### Electron affinity, ionisation energy and minimum direct gap of films with (001) faces

Calculated values of electron affinity, ionisation energy and minimum direct gap are given below for 19 films with (001) faces. All were obtained with WC using GPAW 26.7.0. The geometries used here had been relaxed with PBEsol.

\begin{tabular}{lrrrrr}
\hline
crystal & crystal structure & film & electron affinity (eV) & ionisation energy (eV) & minimum direct gap (eV) \\
\hline
KF(001) & rock salt & 5.3 Å & 0.759 & 5.985 & 5.226 \\
GaCl2(001) & Pnna & 4.7 Å & 2.496 & 6.664 & 4.168 \\
YNbO4(001) & P2/c & 7.9 Å & 3.656 & 7.206 & 3.660 \\
SiO2(001) & P4\_12\_12 & 5.3 Å & 4.364 & 7.772 & 3.429 \\
HfO2(001) & rutile & 8.0 Å & 1.944 & 5.207 & 3.301 \\
MgS(001) & rock salt & 15.5 Å & 2.651 & 5.475 & 3.083 \\
MgZnO2(001) & – & 11 Å, Zn at the surface & 3.101 & 4.532 & 2.844 \\
BaSnPbO4(001) & – & 13 Å, Pb at the surface & 2.852 & 5.184 & 2.778 \\
Ba2SnO4(001) & – & 13 Å, Ba at the surface & 1.263 & 3.776 & 2.590 \\
AgAsO2(001) & C2 & 18.9 Å & 2.927 & 5.170 & 2.364 \\
ZnO(001) & rock salt & 12.8 Å & 4.392 & 5.193 & 2.227 \\
TiO2(001) & – & 7 Å, O at the surface & 4.825 & 6.261 & 1.786 \\
Ti3S2O4(001) & – & 7 Å, S at the surface & 5.919 & 6.897 & 0.978 \\
Mg2PbSe3(001) & – & 9 Å, Mg at the surface & 4.688 & 4.992 & 0.739 \\
Sc2AlN3(001) & Immm & 18.3 Å & 2.724 & 3.321 & 0.688 \\
PbSe(001) & – & 9 Å, Pb at the surface & 3.785 & 4.431 & 0.646 \\
Ge2PbSe3(001) & – & 9 Å, Ge at the surface & 4.696 & 5.302 & 0.605 \\
Ti3Se2O4(001) & – & 7 Å, Se at the surface & 5.619 & 6.160 & 0.541 \\
Sc3Al2N5(001) & – & 11 Å, Al at the surface & 5.159 & 5.391 & 0.232 \\
\hline
\end{tabular}

The minimum direct gap ranges from 0.232 eV for Sc3Al2N5(001) to 5.226 eV for KF(001). The electron affinity is mostly smaller where the minimum direct gap is larger. This tendency is not followed by YNbO4(001) and Ba2SnO4(001). Although YNbO4(001) has the larger minimum direct gap (3.660 eV against 2.590 eV), its electron affinity is larger (3.656 eV against 1.263 eV). For SiO2(001) relative to Sc2AlN3(001), too, the tendency is not observed. With 3.429 eV against 0.688 eV, the minimum direct gap of SiO2(001) is larger, whereas its electron affinity of 4.364 eV is larger than the value of 2.724 eV found for Sc2AlN3(001). For the 4 crystals that contain selenium, the minimum direct gap averages 0.633 eV, whereas the remaining crystals average 2.624 eV.